This brief covers 11 crystals that contain niobium. For each, it gives formation energy and mean nearest-neighbour distance. The values come from revTPSS calculations run in VASP 6.6.1.

| crystal | structure | formation energy (eV/atom) | mean nearest-neighbour distance (Å) |
|---|---|---|---|
| Li2TaNbO6 | R-3 | -2.52 | 1.99 |
| Cs2TaNbO6 | Fm-3m | -2.33 | 2.23 |
| Li2NbVO6 | Fm-3m | -2.13 | 2.05 |
| K2NbBiO6 | Fm-3m | -1.75 | 2.20 |
| Cs3NbO8 | I-42m | -1.36 | 1.93 |
| Zr2NbCN2 | P-3m1 | -1.35 | 2.27 |
| NbN | NiAs type | -1.09 | 2.22 |
| TaNbC | P3m1 | -0.62 | 2.19 |
| Nb2GaC | P6_3/mmc | -0.62 | 2.34 |
| Nb4Co4SiGe3 | P-43m | -0.57 | 2.42 |
| TaNbCo6 | Fm-3m | -0.18 | 2.54 |

The formation energy spans from -2.52 eV/atom for Li2TaNbO6 to -0.18 eV/atom for TaNbCo6. Sorting by formation energy roughly sorts by mean nearest-neighbour distance too. The crystals with a higher formation energy mostly show a larger mean nearest-neighbour distance. Cs3NbO8 and Cs2TaNbO6 form an exception. Cs3NbO8 has a higher formation energy (-1.36 eV/atom against -2.33 eV/atom). Its mean nearest-neighbour distance is smaller all the same (1.93 Å against 2.23 Å). Mean formation energy: -2.02 eV/atom for the 5 crystals that contain oxygen, -0.74 eV/atom for all others.

Not all of these crystals are known to be makeable. The calculations do not settle this. Some exist only on paper.